### Calculated density and volume per atom for crystals of space group P6_3mc that contain tellurium

We calculated the density and volume per atom of 12 crystals of space group P6_3mc that contain tellurium with PBEsol, using Quantum ESPRESSO, and collect the values below. The mean atomic mass listed here is derived from the formula rather than calculated.

```
crystal	mean atomic mass (u)	density (g/cm³)	volume per atom (Å³)
HgZnTe2	130.3	6.92	31.260
MgZnCdTe3	97.5	5.08	31.837
Cd4Te3Se	113.9	5.77	32.780
Cd2TeS	96.1	5.43	29.395
HgCdTe2	142.1	6.82	34.589
Cd3TeSe2	103.8	5.70	30.228
HgTe	164.1	7.83	34.800
MgHgTe2	120.0	5.86	34.032
Cd4TeSe3	101.8	5.69	29.709
ZnTe	96.5	5.74	27.935
MgCd2Te3	105.3	5.14	34.051
HgPbTe2	165.7	6.91	39.809
```

- No crystal in the table exceeds the density of HgTe, and none falls below that of MgZnCdTe3.
- The table shows a tendency for the density to rise along with the mean atomic mass.
- An exception appears between MgCd2Te3 (mean atomic mass 105.3 u, density 5.14 g/cm³) and ZnTe (mean atomic mass 96.5 u, density 5.74 g/cm³). The mean atomic mass is higher for MgCd2Te3, but its density is lower.
- MgCd2Te3 is less dense than ZnTe although its atoms are heavier. The reason is that they take up more room: 34.051 Å³ per atom against 27.935 Å³.
- Crystals that contain mercury (5 in the table) reach a mean density of 6.87 g/cm³, compared with 5.51 g/cm³ for the rest.